We ran PET-OMat-S calculations in UPET for 6 crystals of three elements, and the table shows the resulting volume per atom and maximum zone-centre phonon frequency without LO shift. Mean atomic masses are taken from the formulas and are not part of the calculated output.

```
crystal    structure  volume per atom (Å³)  mean atomic mass (u)  max. phonon at Γ, no LO shift (cm⁻¹)
Hg3Te2Se       I-4m2                 34.83                 156.0                                   138
Zr3Ta3Sn4       Amm2                 21.31                 129.1                                   235
FePdPt          P3m1                 14.49                 119.1                                   259
CoNiPd          P3m1                 12.53                  74.7                                   271
Zn2GaNi       P4/mmm                 14.49                  64.8                                   218
TiTaO4        Pmn2_1                 11.48                  48.8                                   666
```

- The maximum zone-centre phonon frequency without LO shift mostly runs against the volume per atom: when the volume per atom is larger, the maximum zone-centre phonon frequency without LO shift is usually lower.
- One exception is Zr3Ta3Sn4. Its volume per atom is larger than that of Zn2GaNi (21.31 Å³ against 14.49 Å³), yet its maximum zone-centre phonon frequency without LO shift is higher (235 cm⁻¹ against 218 cm⁻¹).
- Among the crystals in the table, TiTaO4 has the highest maximum zone-centre phonon frequency without LO shift at 666 cm⁻¹, and Hg3Te2Se has the lowest at 138 cm⁻¹.